**Computed mean nearest-neighbour distance and density for a set of crystals that contain indium**

We calculate the mean nearest-neighbour distance and density of 10 crystals that contain indium with PBE, using Quantum ESPRESSO 7.5, and collect the results in the table below. Unlike the other columns, the mean atomic mass comes from the chemical formula, not from a calculation.

```
crystal	structure	mean nearest-neighbour distance (Å)	mean atomic mass (u)	density (g/cm³)
InCu3O2	R-3m	1.9679	56.24	5.69
LiInPt2F8	I422	2.0609	55.33	7.12
TiIn3O6	R3	2.0750	48.83	6.37
Sc3InO6	R3	2.0818	34.57	4.70
InHClF	Pmmm	2.1089	42.57	3.46
Al3InSb3N	R3m	2.2905	71.88	4.76
GaIn2As2P	P3m1	2.5290	80.03	5.00
Sc2GaInSe6	P-6m2	2.6553	74.83	4.72
AlIn4As4P	I4mm	2.6985	81.69	5.96
In3Pd8Sb	P-6m2	2.7144	109.80	10.55
```

In3Pd8Sb has the largest mean nearest-neighbour distance in the table, 2.7144 Å, and InCu3O2 has the smallest, 1.9679 Å. Sort the table by mean nearest-neighbour distance, and the mean atomic mass mostly increases along with it. The tendency breaks for Sc3InO6 and InCu3O2. With 2.0818 Å against 1.9679 Å, the mean nearest-neighbour distance of Sc3InO6 is larger, yet its mean atomic mass (34.57 u) is lower than that of InCu3O2 (56.24 u).